Densities of crystals of space group P4/mmm

Listed here are 12 crystals of space group P4/mmm with their densities, as calculated with LDA in VASP. The column of mean atomic mass needs no calculation, since the formula fixes it.

```
crystal    mean atomic mass (u)  density (g/cm³)
ScHF2                      21.0             2.30
TiAlN2                     25.7             4.89
TiAl6Mo                    38.2             4.30
Al6CuAg                    41.7             4.54
Al3Ni2Rh                   50.2             6.97
BaGaO2F                    51.6             6.94
Mg4Sb2Se                   60.0             3.86
NiCu                       61.1             9.72
ZrHfC2                     73.4             9.94
Pd4SiGe                    87.7             9.51
Ba6SiGeO2                  95.7             5.52
RhIr                      147.6            18.01
```

On the whole, the density is higher where the mean atomic mass is higher. The tendency does not hold for Mg4Sb2Se and TiAlN2: with 60.0 u the mean atomic mass of Mg4Sb2Se is higher than the 25.7 u of TiAlN2, while the density of Mg4Sb2Se, 3.86 g/cm³, is lower than that of TiAlN2, 4.89 g/cm³. Mg4Sb2Se has heavier atoms than TiAlN2 and is still less dense. The reason is the volume per atom, 25.763 Å³ for Mg4Sb2Se against 8.741 Å³ for TiAlN2. LDA usually gives volumes slightly smaller than measured, and so densities slightly too high.